Hafnium vacancies: density of states near the Fermi level, maximum shift of a host atom and outward shift of the neighbours

We compute the density of states near the Fermi level, maximum shift of a host atom and outward shift of the neighbours of 21 hafnium vacancies with PBE, using the unnamed plane-wave code, and collect the results in the table.

```
crystal     crystal structure                                                                defect  DOS within 0.4 eV of the Fermi level (states/eV per atom)  max. shift of a host atom (Å)  mean outward shift of neighbours (Å)
HfTaC2                   R-3m                                          Hf vacancy, cell of 27 atoms                                                       0.21                            0.1                                  0.06
HfSi                     Pnma                                          Hf vacancy, cell of 31 atoms                                                       0.37                            0.1                                 −0.08
ZrHf                  WC type                                          Hf vacancy, cell of 35 atoms                                                       1.05                            0.0                                 −0.01
HfTaNb2C3                 R3m                                          Hf vacancy, cell of 27 atoms                                                       0.41                            0.1                                  0.01
ZrHfC2                   R-3m  Hf vacancy, +1% biaxial strain in the (0001) plane, cell of 31 atoms                                                       0.30                            0.1                                  0.10
ZrHf2CN2                 P3m1                    Hf vacancy (next to 3 C and 3 N), cell of 23 atoms                                                       0.17                            0.1                                  0.10
Hf3Ti2N5                 R-3m                            Hf vacancy (site 1 of 2), cell of 39 atoms                                                       0.35                            0.1                                  0.07
Hf2Si2PI                 P4mm                   Hf vacancy (next to 4 P and 4 Si), cell of 23 atoms                                                       0.41                            0.2                                 −0.08
Hf6NiSb2                P-62m                           Hf vacancy (14-fold site), cell of 26 atoms                                                       0.74                            0.2                                 −0.15
Hf2Te3S3                    –                     Hf vacancy (site 1 of 2), sheet, cell of 31 atoms                                                       0.16                            0.5                                  0.03
HfCoNiSi2               I-4m2                                          Hf vacancy, cell of 24 atoms                                                       0.67                            0.1                                  0.00
HfNbCN                    R3m                                          Hf vacancy, cell of 27 atoms                                                       0.27                            0.2                                  0.07
Hf3NbC4                  R-3m                            Hf vacancy (site 2 of 2), cell of 31 atoms                                                       0.31                            0.1                                  0.08
Hf2CN                    C2/m                            Hf vacancy (site 1 of 3), cell of 23 atoms                                                       0.30                            0.2                                  0.10
Hf2W2C3                  R-3m                                          Hf vacancy, cell of 27 atoms                                                       0.41                            0.2                                 −0.06
Hf3InN4                 Pm-3m                                          Hf vacancy, cell of 31 atoms                                                       0.19                            0.2                                  0.10
HfTiCrN3                 Imm2                                          Hf vacancy, cell of 29 atoms                                                       0.28                            0.2                                  0.06
Hf4CN3                  Pm-3m                            Hf vacancy (next to 6 N), cell of 31 atoms                                                       0.22                            0.1                                  0.08
Zr2HfTiSi4                 Pm                                          Hf vacancy, cell of 31 atoms                                                       0.44                            0.1                                 −0.08
ScHf3Al12                P4mm                            Hf vacancy (site 2 of 3), cell of 31 atoms                                                       0.33                            0.2                                 −0.03
HfMoN2                  P-6m2                                          Hf vacancy, cell of 31 atoms                                                       0.52                            0.2                                 −0.02
```

Splitting the table, we find a mean outward shift of the neighbours of −0.06 Å for the 4 crystals that contain silicon and of 0.03 Å for all others. Crystals with a larger outward shift of the neighbours mostly have a lower density of states near the Fermi level. An exception is the Hf vacancy in ZrHfC2, whose outward shift of the neighbours of 0.10 Å is larger than that of the Hf vacancy in Hf2Te3S3 (0.03 Å), while its density of states near the Fermi level, 0.30 states/eV per atom, is higher than that of the Hf vacancy in Hf2Te3S3, 0.16 states/eV per atom.